Point defects in crystals that contain gallium, calculated maximum gap near the Fermi level and maximum atomic spin moment

The table holds maximum gap near the Fermi level and maximum atomic spin moment for 6 point defects in crystals that contain gallium. The values come from r2SCAN calculations run in GPAW 26.7.0. The geometries come from a prior relaxation with PBEsol.

```json
[
  {"crystal": "GaSe", "crystal structure": "–", "defect": "Ga-on-Se antisite, sheet, cell of 32 atoms", "max. gap near the Fermi level (eV)": 0.8, "max. spin moment of an atom (μB)": 0.12},
  {"crystal": "GaAlP2", "crystal structure": "R3m", "defect": "Ge-doped, +4.5% biaxial strain in the (0001) plane, cell of 28 atoms", "max. gap near the Fermi level (eV)": 0.9, "max. spin moment of an atom (μB)": 0.10},
  {"crystal": "AlGaCu2O4", "crystal structure": "P-3m1", "defect": "Al vacancy, cell of 31 atoms", "max. gap near the Fermi level (eV)": 1.1, "max. spin moment of an atom (μB)": 0.21},
  {"crystal": "GaN", "crystal structure": "wurtzite", "defect": "Ga vacancy, cell of 35 atoms", "max. gap near the Fermi level (eV)": 1.5, "max. spin moment of an atom (μB)": 0.28},
  {"crystal": "AlGaIn2O6", "crystal structure": "Cm", "defect": "Cd-doped, cell of 30 atoms", "max. gap near the Fermi level (eV)": 2.2, "max. spin moment of an atom (μB)": 0.17},
  {"crystal": "AlGaO3", "crystal structure": "R3m", "defect": "Ga vacancy (6-fold site), cell of 39 atoms", "max. gap near the Fermi level (eV)": 2.3, "max. spin moment of an atom (μB)": 0.32}
]
```

Maximum gap near the Fermi level ranges from 0.8 eV for the Ga-on-Se antisite in GaSe to 2.3 eV for the Ga vacancy in AlGaO3. The tendency is clear but not strict: a larger maximum atomic spin moment usually means a larger maximum gap near the Fermi level. Compare the Ga-on-Se antisite in GaSe with Ge-doped GaAlP2: maximum atomic spin moment 0.12 μB against 0.10 μB, maximum gap near the Fermi level 0.8 eV against 0.9 eV. The maximum atomic spin moment of the Ga-on-Se antisite in GaSe is larger, yet its maximum gap near the Fermi level is smaller.